**Results for films with (110) faces that contain ruthenium: mean nearest-neighbour distance and surface energy**

Below are mean nearest-neighbour distance and surface energy of 12 films with (110) faces that contain ruthenium, all computed with PBEsol using GPAW.

```
crystal,crystal structure,film,mean nearest-neighbour distance (Å),surface energy (J/m²)
TiRuO4(110),I4_1md,9.3 Å,1.858,1.34
TiGaNiRu(110),P4mm,4.3 Å,2.449,1.85
AlGaNiRu(110),P4mm,6.3 Å,2.493,1.91
TiCuRu2(110),P4/mmm,4.3 Å,2.524,2.05
ZnRu2Si(110),P4/mmm,6.2 Å,2.488,2.18
Al2NiRu(110),P4/mmm,10.5 Å,2.492,2.19
ZrRu(110),CsCl type,6.9 Å,2.739,2.38
TiTaRu2(110),P4/mmm,8.7 Å,2.609,2.55
Al4RuOs(110),C2/m,5.9 Å,2.514,2.55
HfRu(110),CsCl type,11.3 Å,2.725,2.56
TaVRu2(110),P4/mmm,6.2 Å,2.569,2.91
IrRu(110),P4/mmm,3.8 Å,2.538,3.44
```

Broadly, a crystal with a higher surface energy also has a larger mean nearest-neighbour distance. One case against the tendency is IrRu(110) versus ZrRu(110): surface energy 3.44 J/m² against 2.38 J/m², but mean nearest-neighbour distance 2.538 Å against 2.739 Å, so the mean nearest-neighbour distance of IrRu(110) is smaller. The largest mean nearest-neighbour distance belongs to ZrRu(110) (2.739 Å), the smallest to TiRuO4(110) (1.858 Å).